For 8 crystals of two elements we calculated the density of states near the Fermi level, mean nearest-neighbour distance and Fermi velocity with PBEsol in ABINIT 10.8.3, and the results are gathered in the table below. The mean atomic mass is included for reference and is fixed by the formula, not by any calculation.

```
crystal           DOS within 0.2 eV of the Fermi level (states/eV per atom)  mean nearest-neighbour distance (Å)  mean atomic mass (u)  mean Fermi velocity (×10⁵ m/s)
HfH2 (fluorite)                                                       0.403                                 2.03                    60                           2.859
HfSi2 (P6/mmm)                                                        0.529                                 2.51                    78                           7.514
Ga2Ru (P4/mmm)                                                        0.357                                 2.53                    80                           8.603
VRe (CsCl type)                                                       0.489                                 2.60                   119                           5.351
MgPd (CsCl type)                                                      0.430                                 2.72                    65                           7.848
ScCd (CsCl type)                                                      1.050                                 3.02                    79                           3.324
YAu (CsCl type)                                                       0.608                                 3.07                   143                           6.095
BaZn (CsCl type)                                                      0.719                                 3.46                   101                           6.388
```

On the whole, the density of states near the Fermi level follows the mean nearest-neighbour distance: where the mean nearest-neighbour distance is larger, the density of states near the Fermi level tends to be higher too. One exception to this is MgPd, which has a larger mean nearest-neighbour distance than HfSi2 (2.72 Å against 2.51 Å), yet its density of states near the Fermi level of 0.430 states/eV per atom is lower than the 0.529 states/eV per atom of HfSi2. ScCd and YAu match closely in mean nearest-neighbour distance (3.02 Å versus 3.07 Å) but are well apart in density of states near the Fermi level, where ScCd has 1.050 states/eV per atom and YAu has 0.608 states/eV per atom.